Crystals that contain scandium: Debye temperature, Poisson's ratio and bulk modulus

The Debye temperature, Poisson's ratio and bulk modulus of 14 crystals that contain scandium were calculated with PET-OMat-S in UPET and are listed below.

```
crystal              elastic Debye temperature (K)  Poisson's ratio  bulk modulus (GPa)
ScVC2 (R-3m)                                854.46            0.219               221.1
Sc2Al2InN5 (C2/c)                           753.80            0.237               203.2
Sc2AlInN4 (C2/m)                            675.88            0.257               193.0
Sc2Ga2InN5 (R3m)                            537.54            0.314               188.2
YSc4AlN6 (Cm)                               759.51            0.227               184.3
ScAl2GaN4 (P3m1)                            677.89            0.282               165.0
Y2ScAl2N5 (C2/m)                            622.02            0.258               153.6
Sc4GaInN6 (Cm)                              511.14            0.311               141.5
ScZr2HfN (Cmc2_1)                           346.86            0.266               103.5
ErScGaAu (F-43m)                            181.82            0.382                81.6
NaScZn4P4 (P2/m)                            407.83            0.238                69.0
ScZn2CuSe4 (I-42m)                          224.06            0.358                56.7
Sc2TiS4Cl2 (I4/mmm)                         344.24            0.282                42.9
La7Sc (P-6m2)                               120.27            0.350                24.8
```

- Crystals with a higher Poisson's ratio mostly have a lower Debye temperature.
- Counterexample: ScAl2GaN4 and NaScZn4P4. Poisson's ratio: 0.282 and 0.238. Debye temperature: 677.89 K and 407.83 K. So ScAl2GaN4 has the higher Poisson's ratio and yet the higher Debye temperature.
- Of all entries, ErScGaAu has the highest Poisson's ratio and ScVC2 the lowest: 0.382 and 0.219.